## Calculated density, elastic constant C12, transverse speed of sound and Poisson's ratio for crystals of two elements

For this exercise we calculated the density, elastic constant C12, transverse speed of sound and Poisson's ratio of 8 crystals of two elements with MACE-MPA-0, using MACE 0.3.16, and collected the results in the table.

```
crystal             density (g/cm³)  C12 (GPa)  transverse speed of sound (km/s)  Poisson's ratio
Al5Co (P4/mmm)                3.638         71                               3.2           0.3299
SrGe4 (I4/mmm)                5.381         51                               1.3           0.4145
ScZr3 (Cu3Au type)            5.716         62                               2.4           0.3071
SnN (rock salt)               7.463        106                               2.8           0.3317
Ti3Ru2 (I4/mmm)               7.730         94                               3.4           0.2977
NiSb (NiAs type)              8.441         90                               2.6           0.2756
TaCu5 (R-3c)                 10.547        155                               2.0           0.3781
PtBi2 (I4/mmm)               13.135         57                               0.8           0.4056
```

No crystal in the table exceeds SrGe4 in Poisson's ratio (0.4145), and none falls below NiSb (0.2756). Compare the Poisson's ratio with the transverse speed of sound: where the first is higher, the second is usually lower. Compare Al5Co with NiSb. Although Al5Co has the higher Poisson's ratio of the two (0.3299 against 0.2756), its transverse speed of sound of 3.2 km/s is higher than the 2.6 km/s of NiSb.